# Crystals that contain oxygen: band gap, density and mean nearest-neighbour distance

We calculate the band gap, density and mean nearest-neighbour distance of 13 crystals that contain oxygen with PW91, using SIESTA, and collect the results in the table below. The column for mean atomic mass comes from the formula alone.

| crystal | band gap (eV) | mean atomic mass (u) | density (g/cm³) | mean nearest-neighbour distance (Å) |
|---|---|---|---|---|
| SrSc2PbO6 (P4/mmm) | 0.0 | 48 | 5.62 | 2.2367 |
| Ba2HfReO6 (P4/mmm) | 0.0 | 74 | 8.70 | 2.2225 |
| IrO2 (Pa-3) | 0.0 | 75 | 12.49 | 2.0145 |
| ZnO (rock salt) | 0.9 | 41 | 6.73 | 2.1568 |
| NiO (R-3m) | 1.0 | 37 | 6.76 | 2.0938 |
| SnO2 (P3_221) | 1.6 | 50 | 4.91 | 2.0034 |
| SnO2 (P6_222) | 1.6 | 50 | 3.59 | 1.9831 |
| RbNbO3 (Amm2) | 2.2 | 45 | 5.33 | 2.0940 |
| HfTiO4 (P-4m2) | 2.4 | 48 | 7.48 | 1.9882 |
| BaTiO3 (R3m) | 2.5 | 47 | 5.79 | 2.0627 |
| TiO2 (P4_2/nmc) | 2.5 | 27 | 4.36 | 1.8977 |
| MgO (P4_2/mnm) | 3.2 | 20 | 2.59 | 1.9794 |
| YTaO4 (P2/c) | 4.0 | 56 | 7.37 | 1.9886 |

Most crystals that have a larger mean nearest-neighbour distance show a smaller band gap. Compare BaTiO3 with SnO2 (P6_222): BaTiO3 has the larger mean nearest-neighbour distance, 2.0627 Å against 1.9831 Å, while its band gap of 2.5 eV is larger than the 1.6 eV of SnO2 (P6_222). The tendency also fails for RbNbO3 and IrO2. RbNbO3 reaches a larger mean nearest-neighbour distance than IrO2, 2.0940 Å against 2.0145 Å, and still ends up with a larger band gap: 2.2 eV compared with 0.0 eV. SnO2 (P6_222) and YTaO4 have nearly the same mean nearest-neighbour distance (1.9831 Å and 1.9886 Å), but clearly different band gaps (1.6 eV and 4.0 eV).